Table of densities of states near the Fermi level for crystals of space group Pmm2 that contain aluminium

Calculations with PBE in CP2K 2026.2 gave the densities of states near the Fermi level shown here for 8 crystals of space group Pmm2 that contain aluminium. Lattice parameters and atomic positions come from an earlier relaxation with PBEsol. The mean atomic mass follows directly from the formula of each crystal and is not a result of the calculations.

| crystal | DOS within 0.2 eV of the Fermi level (states/eV per atom) | mean atomic mass (u) |
|---|---|---|
| Nb3AlPtMo3 | 1.1 | 99 |
| Ti2Al5Mo | 0.6 | 41 |
| AlNiCuRh | 0.8 | 63 |
| AlIn3SbN3 | 0.2 | 67 |
| AlCd3Ni3As | 0.4 | 77 |
| AlCd3Ir3As | 0.5 | 127 |
| Ti2NbAl5 | 0.5 | 40 |
| TiNbAl2Rh4 | 0.7 | 76 |

In this set, the density of states near the Fermi level shows no clear dependence on the mean atomic mass. The density of states near the Fermi level is highest for Nb3AlPtMo3 (1.1 states/eV per atom) and lowest for AlIn3SbN3 (0.2 states/eV per atom). Not all of the crystals listed are necessarily obtainable, and calculations of this kind cannot decide this. Some exist only on paper.